Here we look at 11 crystals of space group Pm-3m. Their density and volume per atom were calculated in VASP with r2SCAN, and the table below shows the results. The mean atomic mass in the table is not a result of the calculations, since it follows directly from the chemical formula.

\begin{tabular}{lrrr}
\hline
crystal & density (g/cm³) & mean atomic mass (u) & volume per atom (Å³) \\
\hline
B & 2.68 & 10.8 & 6.7 \\
B6As & 3.22 & 20.0 & 10.3 \\
P & 3.58 & 31.0 & 14.4 \\
Cl & 2.57 & 35.5 & 22.9 \\
Cu & 7.90 & 63.5 & 13.3 \\
W3N4 & 13.57 & 86.8 & 10.6 \\
Ta4C3 & 14.52 & 108.5 & 12.4 \\
Lu & 9.02 & 175.0 & 32.2 \\
Hf & 12.26 & 178.5 & 24.2 \\
W & 16.81 & 183.8 & 18.2 \\
Tl & 10.52 & 204.4 & 32.2 \\
\hline
\end{tabular}

On the whole, the density rises along with the mean atomic mass: where the mean atomic mass is higher, the density is usually higher too. Not every pair follows the trend. Compare Tl and Ta4C3: the mean atomic mass is 204.4 u for Tl and 108.5 u for Ta4C3, while the density is 10.52 g/cm³ and 14.52 g/cm³, so here the density is lower for the crystal whose mean atomic mass is higher. The lower density of Tl comes from how much room its atoms occupy, not from their mass: they are in fact heavier than those of Ta4C3, but the volume per atom of 32.2 Å³ exceeds the 12.4 Å³ of Ta4C3 by enough to reverse the order. The density ranges from 2.57 g/cm³ for Cl up to 16.81 g/cm³ for W.